## Computed elastic constant C33, elastic constant C44 and transverse speed of sound for crystals that contain rhodium

Listed below are 12 crystals that contain rhodium together with their elastic constant C33, elastic constant C44 and transverse speed of sound, as calculated with MACE-MPA-0 using MACE 0.3.16.

| crystal | structure | C33 (GPa) | C44 (GPa) | transverse speed of sound (km/s) |
|---|---|---|---|---|
| HfAlCoRh | P4mm | 214 | 79.5 | 2.3 |
| CuRh | WC type | 300 | 58.5 | 2.7 |
| Ni2Rh | CdI2 type | 407 | 96.5 | 3.2 |
| TiAlRh | P3m1 | 228 | 31.4 | 2.2 |
| Al2CuRh2 | P3m1 | 258 | 21.3 | 2.3 |
| LaInRh2Sn | I4mm | 110 | 11.5 | 1.2 |
| Al3NiRhRu | P4mm | 316 | 107.3 | 3.8 |
| Rh2O3 | R-3c | 241 | 102.3 | 3.3 |
| SrCaRh3O8 | R3m | 132 | 30.7 | 2.5 |
| Y2ZnRh | P4/mmm | 111 | 32.1 | 2.3 |
| Na4RhO4 | I4/m | 96 | 13.1 | 2.4 |
| LaRhSb | P-62m | 130 | 34.7 | 1.8 |

The elastic constant C44 and the transverse speed of sound tend to rise together: where the elastic constant C44 is higher, the transverse speed of sound is mostly higher too. One counterexample is LaRhSb, whose elastic constant C44 of 34.7 GPa is higher than that of Na4RhO4 (13.1 GPa). Its transverse speed of sound of 1.8 km/s is nevertheless lower than the 2.4 km/s found for Na4RhO4.